# The defect formation energy and density of states near the Fermi level of silicon vacancies

Calculations with PBE in VASP 6.6.1 gave the defect formation energy and density of states near the Fermi level of 12 silicon vacancies. These values are collected in the table.

```json
[
  {"crystal": "SrPtSi", "crystal structure": "P2_13", "defect": "Si vacancy, cell of 23 atoms", "defect formation energy (eV)": 2.9, "DOS within 0.4 eV of the Fermi level (states/eV per atom)": 0.419},
  {"crystal": "ZnIr2Si2", "crystal structure": "P-3m1", "defect": "Si vacancy, cell of 29 atoms", "defect formation energy (eV)": 1.9, "DOS within 0.4 eV of the Fermi level (states/eV per atom)": 0.354},
  {"crystal": "TaSiC2", "crystal structure": "P3m1", "defect": "Si vacancy (site 1 of 3), cell of 35 atoms", "defect formation energy (eV)": 3.3, "DOS within 0.4 eV of the Fermi level (states/eV per atom)": 0.325},
  {"crystal": "TaSi2", "crystal structure": "P6_422", "defect": "Si vacancy, cell of 26 atoms", "defect formation energy (eV)": 2.1, "DOS within 0.4 eV of the Fermi level (states/eV per atom)": 0.308},
  {"crystal": "CoNiSi4", "crystal structure": "R-3m", "defect": "Si vacancy (next to 1 Co and 3 Ni), cell of 35 atoms", "defect formation energy (eV)": 1.8, "DOS within 0.4 eV of the Fermi level (states/eV per atom)": 0.297},
  {"crystal": "CoNi3Si8", "crystal structure": "Cmmm", "defect": "Si vacancy (next to 2 Co, 2 Ni and 6 Si), cell of 23 atoms", "defect formation energy (eV)": 1.5, "DOS within 0.4 eV of the Fermi level (states/eV per atom)": 0.282},
  {"crystal": "PdPt2IrSi4", "crystal structure": "Pm", "defect": "Si vacancy (site 1 of 4), cell of 31 atoms", "defect formation energy (eV)": 1.5, "DOS within 0.4 eV of the Fermi level (states/eV per atom)": 0.266},
  {"crystal": "Si2Ge3Sn", "crystal structure": "P3m1", "defect": "Si vacancy (site 2 of 2), cell of 23 atoms", "defect formation energy (eV)": 2.0, "DOS within 0.4 eV of the Fermi level (states/eV per atom)": 0.234},
  {"crystal": "CaAl2Si2", "crystal structure": "P-3m1", "defect": "Si vacancy, +1% biaxial strain in the (0001) plane, cell of 29 atoms", "defect formation energy (eV)": 1.8, "DOS within 0.4 eV of the Fermi level (states/eV per atom)": 0.218},
  {"crystal": "Si4GeSn3", "crystal structure": "Cm", "defect": "Si vacancy (site 2 of 3), cell of 31 atoms", "defect formation energy (eV)": 1.4, "DOS within 0.4 eV of the Fermi level (states/eV per atom)": 0.204},
  {"crystal": "Si4Ge3Sn", "crystal structure": "P3m1", "defect": "Si vacancy (next to 4 Ge), cell of 31 atoms", "defect formation energy (eV)": 1.9, "DOS within 0.4 eV of the Fermi level (states/eV per atom)": 0.172},
  {"crystal": "Si4GeC3", "crystal structure": "Amm2", "defect": "Si vacancy (next to 3 C), cell of 31 atoms", "defect formation energy (eV)": -0.5, "DOS within 0.4 eV of the Fermi level (states/eV per atom)": 0.095}
]
```

The defect formation energy is highest for the Si vacancy in TaSiC2 and lowest for the Si vacancy in Si4GeC3. The values are 3.3 eV and -0.5 eV. In most pairs of crystals, the one with the higher defect formation energy also has the higher density of states near the Fermi level.

The Si vacancy in Si4Ge3Sn is an exception. Its defect formation energy is higher than that of the Si vacancy in CoNi3Si8, 1.9 eV against 1.5 eV. Yet its density of states near the Fermi level is lower, 0.172 states/eV per atom against 0.282 states/eV per atom. Of the crystals listed, 4 contain germanium. Their defect formation energy averages 1.2 eV, against 2.1 eV for the others.